We compute the density of states near the Fermi level and work function of 6 films that contain hafnium with rVV10, using VASP 6.6.1, and collect the results in the table below. The geometries stem from an earlier relaxation at the PBE level.

| crystal | crystal structure | film | DOS within 0.2 eV of the Fermi level (states/eV per atom) | work function (eV) |
|---|---|---|---|---|
| Hf2NiRu(110) | Heusler | 6.8 Å | 0.84 | 4.367 |
| Hf3NbN4(100) | C2/m | 15.5 Å | 0.42 | 4.319 |
| HfN(10-10) | NiAs type | 8.2 Å | 0.36 | 4.115 |
| HfSi2(100) | Fddd | 6.3 Å | 0.57 | 4.019 |
| ScHf3(10-10) | P6_3/mmc | 11.1 Å | 1.18 | 3.813 |
| HfSi(100) | Pnma | 6.9 Å | 0.56 | 3.304 |

Of all entries, ScHf3(10-10) shows the highest density of states near the Fermi level, at 1.18 states/eV per atom, while HfN(10-10) shows the lowest density of states near the Fermi level, at 0.36 states/eV per atom. The entries do not reveal a consistent dependence of the density of states near the Fermi level on the work function.